# Computed mean nearest-neighbour distance, band gap and density for crystals of space group I-4

The mean nearest-neighbour distance, band gap and density of 15 crystals of space group I-4 are listed in the table below. All values were calculated with WC in SIESTA.

```
crystal      mean nearest-neighbour distance (Å)  band gap (eV)  density (g/cm³)
LiGeBO4                                   1.5975          4.389            3.612
SiGeO4                                    1.6655          4.541            3.123
Zr2SiGeO8                                 1.8013          3.898            5.599
ZrHf2TiO8                                 1.9749          3.352            7.972
Cu2ZnSnS4                                 2.3130          0.195            4.615
Ga2HgS4                                   2.3474          1.713            4.932
Si9Sn                                     2.3849          0.495            2.870
ZnAg2SnS4                                 2.4001          0.423            4.820
MgCdSi2As4                                2.4442          1.048            4.262
Ga2HgSe4                                  2.4856          0.949            5.990
Cd2GePbAs4                                2.5501          0.000            6.024
BaLiAgGeSe4                               2.5789          0.627            5.155
Ga2HgTe4                                  2.6867          0.744            6.312
La8Sn5Pb                                  3.2294          0.000            6.911
La8SnPb5                                  3.2456          0.000            8.034
```

In most cases, the mean nearest-neighbour distance is smaller where the band gap is larger. An exception to this tendency is provided by Ga2HgSe4 and Cu2ZnSnS4: Ga2HgSe4 has the larger band gap of the two (0.949 eV against 0.195 eV), yet its mean nearest-neighbour distance (2.4856 Å) is larger than that of Cu2ZnSnS4 (2.3130 Å). For the remaining crystals the mean band gap is 0.563 eV, whereas for the 4 crystals that contain oxygen it is 4.045 eV.